## Computed values of band gap and ionisation energy for films with (010) faces

Calculations with PBEsol in Quantum ESPRESSO yield the band gap and ionisation energy of 10 films with (010) faces, which the table collects.

```
crystal,crystal structure,film,band gap (eV),ionisation energy (eV)
Rb2K3Cl5(010),C2/m,5.3 Å,4.30,5.6
CsBaI3(010),Pnma,10.5 Å,3.63,5.8
LaTaO4(010),Cmc2_1,7.3 Å,3.25,6.5
Mg4TeSe3(010),Cm,6.5 Å,2.65,5.9
CaC2(010),C2/c,8.2 Å,1.90,5.3
Ga3SbAs2(010),Cc,3.6 Å,1.50,5.2
InAlN2(010),Pna2_1,10.0 Å,1.28,5.6
RbHfAgTe3(010),P2_1/m,8.3 Å,1.16,4.6
YAl2InN4(010),–,"12 Å, Y at the surface",0.95,3.1
Ga3SbAsP(010),Cm,8.1 Å,0.86,4.9
```

As a tendency, the ionisation energy is higher in those crystals whose band gap is larger. Rb2K3Cl5(010) and Mg4TeSe3(010) depart from this pattern. The band gap is larger for Rb2K3Cl5(010) (4.30 eV) than for Mg4TeSe3(010) (2.65 eV), yet the ionisation energy of Rb2K3Cl5(010), at 5.6 eV, is lower than the 5.9 eV found for Mg4TeSe3(010). No crystal here exceeds LaTaO4(010) in ionisation energy, and none falls below YAl2InN4(010).